Computed density, maximum zone-centre phonon frequency without LO shift, minimum optical phonon frequency and band gap across crystals that contain nitrogen

The table lists density, maximum zone-centre phonon frequency without LO shift, minimum optical phonon frequency and band gap for 10 crystals that contain nitrogen, all calculated with GFN1-xTB in tblite.

| crystal | structure | density (g/cm³) | max. phonon at Γ, no LO shift (cm⁻¹) | min. optical phonon at Γ (cm⁻¹) | band gap (eV) |
|---|---|---|---|---|---|
| Si2PbN4 | Cc | 6.1 | 928.53 | 79.63 | 1.46 |
| Si2GeN4 | Imma | 4.7 | 739.84 | 107.94 | 1.29 |
| B6PN5 | P-62m | 2.3 | 1375.86 | -230.97 | 1.11 |
| GaB5P2N4 | Amm2 | 2.8 | 1312.29 | -310.41 | 0.35 |
| B2AsN | R3m | 4.7 | 934.31 | 225.20 | 0.00 |
| B3SbN4 | Imm2 | 3.3 | 1601.01 | -130.55 | 0.00 |
| AlB6As3N4 | Cm | 4.6 | 1008.38 | 78.02 | 0.00 |
| B8AsPN6 | Pmm2 | 2.8 | 1635.52 | -319.86 | 0.00 |
| B3SbAs2N2 | P3m1 | 5.7 | 929.78 | 48.69 | 0.00 |
| GaB3As2N2 | Cm | 4.5 | 1024.91 | -101.29 | 0.00 |

Range of density: from 2.3 g/cm³ for B6PN5 up to 6.1 g/cm³ for Si2PbN4. Most crystals with a higher density have a lower maximum zone-centre phonon frequency without LO shift, but the trend is not strict. The trend fails for B3SbN4 and GaB5P2N4. Although the density of B3SbN4 is higher (3.3 g/cm³, against 2.8 g/cm³), its maximum zone-centre phonon frequency without LO shift is higher, at 1601.01 cm⁻¹ against 1312.29 cm⁻¹. Averaged over the 3 crystals that contain phosphorus, the density is 2.6 g/cm³. The remaining crystals average 4.8 g/cm³.

Any negative frequency in the table above is an imaginary mode, so the structure is not stable as it stands.